Density and maximum zone-centre phonon frequency without LO shift calculated for crystals of space group P4mm

The table contains 16 crystals of space group P4mm together with their density and maximum zone-centre phonon frequency without LO shift, which were calculated with SevenNet-0 in SevenNet 0.13.0. The column with the mean atomic mass was added from the formulas and was not an output of the calculations.

```
crystal       density (g/cm³)  mean atomic mass (u)  max. phonon at Γ, no LO shift (cm⁻¹)
HfTiTaCo9               10.66                 78.14                                 242.6
TiAlCoIr                10.08                 81.50                                 351.4
BaZrS2F2                 5.04                 55.11                                 396.7
LaInAg2Se2O2             7.02                 82.43                                 407.8
ZrNbPb2O6                7.90                 69.45                                 570.8
SrCaNbSnO6               5.18                 43.53                                 632.6
BaZrRuPbO6               7.34                 63.28                                 640.4
ZrHfSn2O6                6.78                 60.31                                 719.5
ZrHfPb2O6                8.71                 78.01                                 751.4
ZrHfGe2O6                5.97                 51.10                                 790.4
Sc2Al3GaN6               4.60                 27.05                                 806.8
TiVCr2C2                 5.94                 37.80                                 836.2
NbWMoO9                  4.78                 43.06                                 887.9
Re2MoTeO12               5.80                 49.25                                 896.9
WMoO6                    5.37                 46.97                                 923.8
CrMoO6                   3.40                 30.49                                1044.7
```

Crystals with a higher mean atomic mass tended to have a lower maximum zone-centre phonon frequency without LO shift. The trend was broken by ZrHfPb2O6 and BaZrS2F2: although the mean atomic mass of ZrHfPb2O6 (78.01 u) was higher than that of BaZrS2F2 (55.11 u), its maximum zone-centre phonon frequency without LO shift (751.4 cm⁻¹) was higher than that of BaZrS2F2 (396.7 cm⁻¹). Another exception was WMoO6 compared with Sc2Al3GaN6. With 46.97 u, WMoO6 had the higher mean atomic mass (against 27.05 u for Sc2Al3GaN6), yet we obtained a higher maximum zone-centre phonon frequency without LO shift for WMoO6, 923.8 cm⁻¹ against 806.8 cm⁻¹. For HfTiTaCo9 and ZrHfPb2O6, the mean atomic mass was nearly equal, 78.14 u against 78.01 u, yet the maximum zone-centre phonon frequency without LO shift differed clearly, 242.6 cm⁻¹ against 751.4 cm⁻¹. These calculations did not show whether all of these crystals can actually be made, and some of them exist only on paper.